# Crystals of space group I4mm: calculated formation energy and mean nearest-neighbour distance

Using VASP at the r2SCAN level, we calculated the formation energy and mean nearest-neighbour distance of 12 crystals of space group I4mm. The results are tabulated below. The mean atomic mass is derived from the formula alone and is included for reference.

| crystal | formation energy (eV/atom) | mean atomic mass (u) | mean nearest-neighbour distance (Å) |
|---|---|---|---|
| SrPt2BiP | -0.656 | 143.5 | 2.67 |
| Sr4Bi3Sb4P | -0.603 | 124.6 | 2.90 |
| Sr4Pd8BiSbAs4P2 | -0.804 | 94.7 | 2.68 |
| TaW2Si3Ge3 | -0.120 | 94.5 | 2.65 |
| LaGa3Rh | -0.778 | 90.2 | 2.62 |
| Cs2TeICl5 | -1.438 | 77.5 | 2.87 |
| SrAuSi3 | -0.375 | 73.8 | 2.67 |
| AlGaInAs3 | -0.170 | 72.7 | 2.53 |
| Ni6SbS2 | -0.252 | 59.8 | 2.28 |
| Zr3HfSi4S4 | -1.345 | 57.7 | 2.61 |
| TaVS5 | -0.513 | 56.0 | 2.23 |
| NbMoO5 | -2.339 | 38.4 | 1.87 |

The mean nearest-neighbour distance ranges from 1.87 Å for NbMoO5 to 2.90 Å for Sr4Bi3Sb4P. Sorting the table by mean atomic mass shows the mean nearest-neighbour distance generally increasing as well, with some exceptions. For SrPt2BiP and Cs2TeICl5 the pattern is reversed: SrPt2BiP has the higher mean atomic mass (143.5 u vs 77.5 u) but the smaller mean nearest-neighbour distance (2.67 Å vs 2.87 Å).